### Table of minimum optical phonon frequency and volume per atom for crystals of space group I4_1/amd

Calculated values, MACE-MPA-0 in MACE: minimum optical phonon frequency and volume per atom for 11 crystals of space group I4_1/amd, one row per crystal. The mean atomic mass is fixed by the formula, so it is not part of the calculated results.

| crystal | min. optical phonon at Γ (cm⁻¹) | volume per atom (Å³) | mean atomic mass (u) |
|---|---|---|---|
| GeO2 | 185.58 | 10.8 | 34.9 |
| TaGaO4 | 130.83 | 11.3 | 52.4 |
| CoCu | 140.39 | 11.5 | 61.2 |
| LiCrF4 | −203.48 | 11.5 | 22.5 |
| NaScO2 | 107.21 | 11.7 | 25.0 |
| LaNO4 | 105.65 | 12.7 | 36.2 |
| NaLuO2 | 94.94 | 13.0 | 57.5 |
| NaYO2 | 85.18 | 14.1 | 36.0 |
| NdAgO2 | −33.66 | 16.2 | 71.0 |
| NaLaO2 | 85.05 | 16.6 | 48.5 |
| ScAlAs2 | 20.96 | 19.8 | 55.4 |

GeO2 has the highest minimum optical phonon frequency in the table (185.58 cm⁻¹), and LiCrF4 has the lowest minimum optical phonon frequency (−203.48 cm⁻¹). I see a tendency for the volume per atom to be smaller where the minimum optical phonon frequency is higher. NaYO2 and LiCrF4 do not fit the trend: minimum optical phonon frequency 85.18 cm⁻¹ against −203.48 cm⁻¹, yet volume per atom 14.1 Å³ against 11.5 Å³, so the volume per atom of NaYO2 is larger. Mean minimum optical phonon frequency: 95.10 cm⁻¹ over the 8 crystals that contain oxygen, −14.04 cm⁻¹ over all others.

In the phonon table below, a negative frequency stands for an imaginary one. I read any such entry as a sign that the structure is not stable in this form.